The table below lists the work function and density of states near the Fermi level of 13 films that contain silicon, calculated with r2SCAN+SOC in the unnamed plane-wave code. These values refer to structures relaxed beforehand with PBEsol.

| crystal | crystal structure | film | work function (eV) | DOS within 0.2 eV of the Fermi level (states/eV per atom) |
|---|---|---|---|---|
| Ta7Si2C5(11-20) | – | 11 Å, Si at the surface | 4.86 | 0.671 |
| W3Si5Ge(100) | Fmm2 | 6.8 Å | 4.34 | 0.658 |
| LaSi2(100) | I4_1/amd | 10.7 Å | 3.47 | 0.489 |
| ZrTiSi2(100) | Pmn2_1 | 9.2 Å | 3.66 | 0.470 |
| PtIrSiGe(110) | Pmc2_1 | 9.3 Å | 4.75 | 0.427 |
| WMoSi4(110) | Imma | 5.9 Å | 4.93 | 0.413 |
| Pt2SiGe(100) | – | 7 Å, Ge at the surface | 4.90 | 0.394 |
| Pt4Si2GePb(100) | – | 7 Å, Pb at the surface | 4.48 | 0.375 |
| TaWSi4(010) | Cmmm | 15.9 Å | 4.29 | 0.298 |
| WSi2(110) | I4/mmm | 20.4 Å | 4.19 | 0.266 |
| WSiC2(11-20) | P6_3mc | 4.6 Å | 4.63 | 0.229 |
| Ta2NbSi3C6(11-20) | – | 10 Å, Nb at the surface | 3.90 | 0.211 |
| PtIrSi2(001) | P2_1/m | 18.1 Å | 4.80 | 0.211 |

LaSi2(100) shows the smallest work function (3.47 eV), and WMoSi4(110) the largest (4.93 eV). Comparing the density of states near the Fermi level with the work function across the table, no consistent relation emerges. The 4 crystals that contain platinum have a mean work function of 4.73 eV, against 4.25 eV for the others.